## The formation energy, density and volume per atom of crystals of space group Imm2

Using VASP and PBE, we calculated the formation energy, density and volume per atom for 13 crystals of space group Imm2, and the table shows the results. Mean atomic masses need no calculations of this kind, since the formula fixes them.

| crystal | formation energy (eV/atom) | mean atomic mass (u) | density (g/cm³) | volume per atom (Å³) |
|---|---|---|---|---|
| GaSbTe2Se | -0.0786 | 105.1 | 6.23 | 28.03 |
| Al2In3Sb5 | -0.1344 | 100.7 | 4.95 | 33.79 |
| Zn2CdSe3 | -0.6716 | 80.0 | 5.21 | 25.50 |
| Mg3ZnCoO5 | -2.0105 | 27.7 | 4.75 | 9.69 |
| SnPb4Te4Se | -0.4070 | 153.7 | 7.52 | 33.94 |
| NbMoN2 | -0.7803 | 54.2 | 8.54 | 10.54 |
| Sc2AlIn2N5 | -0.7782 | 41.7 | 5.96 | 11.60 |
| BaCaHf2O6 | -3.3549 | 63.0 | 7.48 | 13.99 |
| K2La2Sb2O | -1.2948 | 87.9 | 4.71 | 31.00 |
| Sn2Pb4Sb2O13 | -1.4850 | 72.3 | 8.19 | 14.65 |
| Hg3Te2Se | -0.1722 | 156.0 | 7.45 | 34.77 |
| KCu2AuO2 | -0.3948 | 65.9 | 5.55 | 19.69 |
| SrHfAl2O6 | -3.0582 | 41.6 | 6.52 | 10.60 |

Of all the crystals here, NbMoN2 has the highest density (8.54 g/cm³) and K2La2Sb2O the lowest (4.71 g/cm³). Knowing the formation energy of a crystal here tells you little about its density. NbMoN2 and Sc2AlIn2N5 have nearly the same formation energy, -0.7803 eV/atom and -0.7782 eV/atom, but clearly different densities: 8.54 g/cm³ against 5.96 g/cm³.